**Minimum direct gap and lattice parameter a of crystals of space group P3m1 that contain oxygen**

The table below lists 9 crystals of space group P3m1 that contain oxygen with their minimum direct gap and lattice parameter a, all calculated with AM05 in VASP.

```
crystal,minimum direct gap (eV),a (Å)
LuYO3,4.47,3.5838
La3YO6,3.97,3.8460
MgZnO2,1.80,3.2720
MgZn3O4,1.22,3.2571
CsLiSO,1.10,4.8026
Zn3GeO4,1.04,3.2625
RbLiSO,0.95,4.5887
NaLiSO,0.31,4.0258
Zn3CdO4,0.21,3.3083
```

The minimum direct gap ranges from 0.21 eV for Zn3CdO4 up to 4.47 eV for LuYO3. The lattice parameter a does not follow the minimum direct gap in any clear way across this table. The 3 crystals that contain sulfur have a mean minimum direct gap of 0.79 eV, while the others have a mean of 2.12 eV.